GPAW 26.7.0 calculations with PBE+D3(BJ) gave the maximum gap near the Fermi level and defect formation energy of the 12 point defects in crystals that contain sulfur in the table.

```
crystal      crystal structure                                                                        defect  max. gap near the Fermi level (eV)  defect formation energy (eV)
Sb4Se3SI4                   Pm                                    Se vacancy (site 2 of 3), cell of 23 atoms                                1.25                         1.510
As2S3                     C2/m                                    As vacancy (6-fold site), cell of 29 atoms                                0.97                         2.317
Hf2TiS6                   C2/m                           S vacancy (next to 2 Hf and 1 Ti), cell of 26 atoms                                0.88                         3.260
W5Se4S6                     Cm                                     S vacancy (site 5 of 6), cell of 29 atoms                                0.56                         3.541
WSeS                     P-6m2                                              S interstitial, cell of 25 atoms                                0.52                         2.681
ZrHfS4                   P-3m1                                              O interstitial, cell of 37 atoms                                0.52                        -0.807
HfSeS                     P2/m                                            S-on-Se antisite, cell of 24 atoms                                0.47                        -0.554
W3MoSe7S                  P3m1                                    Se vacancy (site 4 of 7), cell of 35 atoms                                0.47                         3.085
Mo4Te2Se3S3               P3m1                             Te-on-Se antisite (site 1 of 3), cell of 36 atoms                                0.27                         0.696
TiSnS4                   P-3m1  S-on-Sn antisite, −1.2% biaxial strain in the (0001) plane, cell of 24 atoms                                0.25                         2.327
W4Se3S5                     Pm                                     S vacancy (site 2 of 5), cell of 23 atoms                                0.22                         3.704
MoS2                  P6_3/mmc                                            S-on-Mo antisite, cell of 24 atoms                                0.21                         2.822
```

The highest defect formation energy belongs to the S vacancy in W4Se3S5, at 3.704 eV, and the lowest defect formation energy to the O interstitial in ZrHfS4, at -0.807 eV. No consistent trend links maximum gap near the Fermi level and defect formation energy in these data. Mean defect formation energy: 0.633 eV for the 3 crystals that contain hafnium, 2.520 eV for the remaining ones. The energies refer to neutral defects and to atoms taken from or returned to the pure elements.